## Computed values of minimum direct gap, volume per atom, effective hole mass and density, crystals of space group P3m1 that contain oxygen

For 10 crystals of space group P3m1 that contain oxygen, we calculated the minimum direct gap, volume per atom, effective hole mass and density with PBEsol, using the unnamed code. The results are collected in the following table.

| crystal | minimum direct gap (eV) | volume per atom (Å³) | hole mass (mₑ) | density (g/cm³) |
|---|---|---|---|---|
| TiSi3O8 | 4.4 | 18.710 | 1.50 | 1.9 |
| ZrSiSn2O8 | 2.9 | 25.744 | 3.41 | 2.6 |
| SiGe2SnO8 | 2.7 | 21.639 | 2.80 | 2.7 |
| HfSiSn2O8 | 2.9 | 25.602 | 3.28 | 3.1 |
| Mg3Zn2GeO6 | 1.3 | 12.481 | 2.85 | 4.1 |
| MgZnSnO3 | 1.1 | 14.196 | 2.92 | 5.0 |
| LaSc3O6 | 3.6 | 12.115 | 1.40 | 5.1 |
| CaZnCd2O4 | 0.6 | 15.259 | 0.55 | 5.4 |
| LaLuY2O6 | 4.1 | 13.739 | 1.23 | 7.1 |
| LaLu3O6 | 4.0 | 13.363 | 1.22 | 9.4 |

In most cases, the crystal with the larger volume per atom has the lower density. This does not hold for CaZnCd2O4 and Mg3Zn2GeO6. The volume per atom of CaZnCd2O4 is larger (15.259 Å³ against 12.481 Å³), but its density of 5.4 g/cm³ is higher than the 4.1 g/cm³ of Mg3Zn2GeO6. CaZnCd2O4 is denser than Mg3Zn2GeO6 even though its atoms take up more room. This comes down to atomic mass alone, with a mean of 49.28 u for CaZnCd2O4 against 31.02 u for Mg3Zn2GeO6. Compare HfSiSn2O8 with TiSi3O8 as well: with 25.602 Å³ against 18.710 Å³, HfSiSn2O8 has the larger volume per atom, but with 3.1 g/cm³ against 1.9 g/cm³, its density is higher. For HfSiSn2O8 the volume per atom is larger than for TiSi3O8, yet the density is higher. The mean atomic mass explains this: 47.67 u for HfSiSn2O8 against 21.68 u for TiSi3O8. Density is mass over volume per atom, so the heavier atoms win. Looking at the volume per atom column, the values range from 12.115 Å³ for LaSc3O6 up to 25.744 Å³ for ZrSiSn2O8.